Calculated maximum zone-centre phonon frequency without LO shift and band gap of crystals that contain scandium

The maximum zone-centre phonon frequency without LO shift and band gap of 11 crystals that contain scandium have been calculated with r2SCAN, using VASP. The results are collected in the following table.

```
crystal      structure  max. phonon at Γ, no LO shift (cm⁻¹)  band gap (eV)
ScAl2InN4         P2/m                                   680           2.26
YSc4N5          I4/mmm                                   668           0.32
ScAlIn2N4         P2/m                                   659           1.42
Y2ScAlN4          P2/m                                   656           0.68
Y2Sc3N5         I4/mmm                                   653           0.42
Sc2AlN3           Immm                                   639           0.88
ScIn2N3           Immm                                   534           1.26
ScSi              Cmcm                                   394           0.00
ScAl3       Cu3Au type                                   346           0.00
ScNi2      cubic Laves                                   328           0.00
ScCu         CsCl type                                   191           0.00
```

Where the band gap is larger, the maximum zone-centre phonon frequency without LO shift is mostly higher too. An exception is found in ScIn2N3 and YSc4N5: the band gap of ScIn2N3 is larger (1.26 eV against 0.32 eV), yet its maximum zone-centre phonon frequency without LO shift is lower (534 cm⁻¹ against 668 cm⁻¹).